We now look at 8 crystals that contain silicon. Their density and volume per atom, as given below, come from PBEsol calculations carried out in Quantum ESPRESSO. The mean atomic mass is simply worked out from the formula, so it is not a result of the calculations.

```
crystal            density (g/cm³)  volume per atom (Å³)  mean atomic mass (u)
Si3GeO8 (P312)                2.43                16.222                 23.74
Si4C (R3m)                    2.63                15.680                 24.87
MoSiC2 (P-4m2)                5.30                11.597                 37.01
Si14GePb (P-42m)              3.31                21.088                 42.06
CoNiSi2Ge2 (R3m)              6.44                13.703                 53.18
ZrTiNb2Si4 (Pmm2)             5.80                15.638                 54.66
RuSi (CsCl type)              8.71                12.308                 64.58
TiRu2Si (P4/mmm)              8.83                13.075                 69.52
```

For the volume per atom, the two extremes are Si14GePb, at 21.088 Å³, and MoSiC2, at 11.597 Å³. Crystals with a larger volume per atom mostly have a lower density, although this is a tendency rather than a strict rule. Not every pair follows this. Although CoNiSi2Ge2 has a larger volume per atom than MoSiC2 (13.703 Å³ against 11.597 Å³), its density is higher (6.44 g/cm³ against 5.30 g/cm³). Comparing CoNiSi2Ge2 with MoSiC2, we find the larger volume per atom in CoNiSi2Ge2, but also the heavier atoms: 53.18 u on average, compared with 37.01 u. The heavier atoms more than compensate, and that alone makes CoNiSi2Ge2 the denser of the two. Si4C and ZrTiNb2Si4 have nearly the same volume per atom (15.680 Å³ and 15.638 Å³), yet their values of density differ clearly: 2.63 g/cm³ against 5.80 g/cm³. If we separate out the 3 crystals that contain germanium, their volume per atom averages 17.004 Å³. For the rest, the average is 13.660 Å³.